### Density, volume per atom and minimum direct gap of crystals of two elements

Listed below are 7 crystals of two elements together with their density, volume per atom and minimum direct gap. These values were obtained from calculations with MS-PBEl performed in VASP 6.6.1.

```
crystal          density (g/cm³)  volume per atom (Å³)  minimum direct gap (eV)
ZnS (wurtzite)              4.04                 20.00                      2.6
CaF2 (Pnnm)                 2.57                 16.82                      7.4
Si5Ge7 (Pm)                 4.13                 21.74                      0.9
CaF2 (fluorite)             3.04                 14.20                      8.0
MgO2 (Pa-3)                 3.20                  9.74                      4.6
TiO2 (P4_2/mnm)             4.14                 10.67                      2.2
Si3Ge (R3m)                 3.12                 20.87                      1.6
```

The density and the minimum direct gap tended to move in opposite directions: where the density was higher, the minimum direct gap was usually smaller. An exception to this tendency was ZnS: its density was higher than that of Si3Ge (4.04 g/cm³ against 3.12 g/cm³), yet its minimum direct gap was larger (2.6 eV against 1.6 eV).